Calculated band gap, mean nearest-neighbour distance, work function and surface energy of films with (11-20) faces that contain cadmium

The following table collects band gap, mean nearest-neighbour distance, work function and surface energy for 7 films with (11-20) faces that contain cadmium. These are calculated values, obtained with PBEsol using the unnamed code.

| crystal | crystal structure | film | band gap (eV) | mean nearest-neighbour distance (Å) | work function (eV) | surface energy (J/m²) |
|---|---|---|---|---|---|---|
| ThCd2(11-20) | P6/mmm | 10.0 Å | 0.000 | 3.0289 | 4.0 | 1.125 |
| CsCd4As3(11-20) | R-3m | 6.7 Å | 0.000 | 2.7752 | 4.1 | 0.425 |
| RbCd4As3(11-20) | R-3m | 6.7 Å | 0.000 | 2.7599 | 4.2 | 0.456 |
| CdPbTe2(11-20) | R-3m | 11.2 Å | 0.000 | 2.9362 | 4.5 | 0.403 |
| Mn3Cd2Te5(11-20) | R3m | 6.8 Å | 0.000 | 2.6775 | 4.8 | 0.348 |
| Cd4TeS3(11-20) | R-3m | 9.7 Å | 0.000 | 2.6489 | 4.9 | 0.604 |
| Cd3SeS2(11-20) | P-3m1 | 5.8 Å | 0.000 | 2.6721 | 5.0 | 0.773 |

Of all the crystals listed, ThCd2(11-20) has the largest mean nearest-neighbour distance, at 3.0289 Å. The smallest mean nearest-neighbour distance belongs to Cd4TeS3(11-20), at 2.6489 Å. If we compare the mean nearest-neighbour distance with the work function, we see a general tendency for a larger mean nearest-neighbour distance to come with a smaller work function. We should not read too much into this tendency. For CdPbTe2(11-20) the mean nearest-neighbour distance is 2.9362 Å and for CsCd4As3(11-20) it is 2.7752 Å, so CdPbTe2(11-20) has the larger mean nearest-neighbour distance. Its work function, however, is larger, at 4.5 eV against 4.1 eV.